# The volumes per atom of crystals that contain vanadium

For 11 crystals that contain vanadium, the volumes per atom were calculated with PBE using VASP and are given below. Unlike the other columns, the mean atomic mass comes directly from the formula, not from the calculations.

| crystal | volume per atom (Å³) | mean atomic mass (u) |
|---|---|---|
| HfV2MoN4 (P2/m) | 9.95 | 54.04 |
| Tb3VCd5 (R-3) | 24.27 | 121.09 |
| Nb2VCo9 (P6_3mc) | 12.09 | 63.93 |
| Ti3VO8 (C2/m) | 10.52 | 26.88 |
| NbVP (Pnma) | 14.15 | 58.27 |
| V2FeAuO7 (C2) | 13.33 | 42.43 |
| Er2V3Sn5 (Cmc2_1) | 22.53 | 108.09 |
| Sr2V2Ir4Ge3 (Cmcm) | 20.31 | 114.90 |
| VMnB2Se6 (R-3) | 20.25 | 60.13 |
| V5Si2Ge (I4/mcm) | 13.50 | 47.94 |
| VMnAlSn2 (Cmce) | 17.73 | 74.06 |

In most cases, the volume per atom is larger where the mean atomic mass is higher. The trend does not hold for HfV2MoN4 and V2FeAuO7. Although the mean atomic mass of HfV2MoN4 is higher (54.04 u versus 42.43 u), its volume per atom, 9.95 Å³, is smaller than that of V2FeAuO7, 13.33 Å³. Tb3VCd5 has the largest volume per atom in the table at 24.27 Å³, while HfV2MoN4 has the smallest at 9.95 Å³. Whether each of these crystals can actually be made is not addressed by such calculations. Some are known only as hypothetical structures.